Net spin moment per atom and Fermi velocity for a set of crystals of two elements

Listed below are the calculated net spin moment per atom and Fermi velocity of 9 crystals of two elements. The calculations were done with rSCAN in GPAW 26.7.0. The geometries entering these calculations come from a prior relaxation with PBE.

| crystal | net moment per atom (μB) | mean Fermi velocity (×10⁵ m/s) |
|---|---|---|
| GaNi3 (Cu3Au type) | 0.2 | 3.0 |
| TiCo (CsCl type) | 0.4 | 4.2 |
| AlCo (WC type) | 0.5 | 5.2 |
| CoCu2 (I4/mmm) | 0.6 | 4.0 |
| CoCu (WC type) | 0.9 | 5.3 |
| FeNi3 (Cu3Au type) | 1.3 | 3.9 |
| CoRh (CsCl type) | 1.6 | 5.1 |
| FePd (CsCl type) | 1.8 | 3.3 |
| FePt (CsCl type) | 1.8 | 3.6 |

The net spin moment per atom does not follow the Fermi velocity in any obvious way here.